The 14 crystals of space group Cmmm that contain oxygen in the table below are compared by their refractive indices, which were computed with Quantum ESPRESSO at the PBEsol level. The column for mean atomic mass follows from the formula alone and is therefore not a calculated result.

```
crystal    mean atomic mass (u)  long-wavelength refractive index
Mg5ZnO6                    23.6                             1.890
ZrSiGe2O8                  32.7                             2.131
ZrHf2TiO8                  52.0                             2.332
ZrGe3O8                    36.4                             2.181
SiGe3O8                    31.2                             2.037
ZrSnO4                     45.7                             2.175
ZrGeO4                     38.0                             2.222
HfGe3O8                    43.7                             2.146
HfSnO4                     60.2                             2.118
Ca3CdO4                    37.1                             2.071
Si3SnO8                    27.6                             1.940
BiSbO4                     65.8                             2.548
ZrSi3O8                    25.3                             2.026
HfTi3O8                    37.5                             2.631
```

In most cases, the crystals with a higher mean atomic mass are also the ones whose refractive index is higher, so the two properties tend to rise together. HfSnO4 does not follow this trend, however: its mean atomic mass is higher than that of HfTi3O8 (60.2 u against 37.5 u), yet its refractive index, 2.118, is lower than the 2.631 of HfTi3O8. The two ends of the range of refractive index are HfTi3O8, with the highest refractive index of 2.631, and Mg5ZnO6, with the lowest refractive index of 1.890.